### Calculated values of Fermi velocity and density of states near the Fermi level for crystals of two elements

For 13 crystals of two elements, the Fermi velocity and density of states near the Fermi level were calculated with LDA using FLEUR MaX-R8.1. The results are tabulated below. Structure relaxation had been done earlier with r2SCAN+D3(BJ). The mean atomic mass in the table was not a calculated result but followed from the formula.

| crystal | mean Fermi velocity (×10⁵ m/s) | DOS within 0.2 eV of the Fermi level (states/eV per atom) | mean atomic mass (u) |
|---|---|---|---|
| PdSe2 (CdI2 type) | 5.6 | 0.42 | 88 |
| HgI (CsCl type) | 8.6 | 0.33 | 164 |
| SnTe2 (CdI2 type) | 8.4 | 0.57 | 125 |
| ZrSe2 (fluorite) | 2.8 | 0.71 | 83 |
| TiS2 (R-3m) | 2.9 | 0.16 | 37 |
| PtSe2 (CdI2 type) | 3.8 | 0.24 | 118 |
| HgCl (CsCl type) | 4.2 | 0.80 | 118 |
| TiS2 (CdI2 type) | 2.9 | 0.18 | 37 |
| CuS (zinc blende) | 5.1 | 0.78 | 48 |
| CuSe (Pmmn) | 5.2 | 0.46 | 71 |
| BiI (rock salt) | 10.1 | 0.85 | 168 |
| VSe2 (CdI2 type) | 3.0 | 0.80 | 70 |
| AuCl (I4/mmm) | 6.7 | 0.32 | 116 |

The Fermi velocity was highest for BiI, with 10.1 ×10⁵ m/s, and lowest for ZrSe2, with 2.8 ×10⁵ m/s. Crystals with a higher Fermi velocity mostly had a higher mean atomic mass as well. Against this, CuS had a higher Fermi velocity than ZrSe2 (5.1 ×10⁵ m/s and 2.8 ×10⁵ m/s), while its mean atomic mass was lower (48 u and 83 u). A further departure was recorded for CuSe relative to PtSe2. Its Fermi velocity was higher (5.2 ×10⁵ m/s against 3.8 ×10⁵ m/s), and its mean atomic mass was nevertheless lower (71 u against 118 u). For the 3 entries that contain sulfur, the mean Fermi velocity came to 3.6 ×10⁵ m/s. For the others it came to 5.8 ×10⁵ m/s.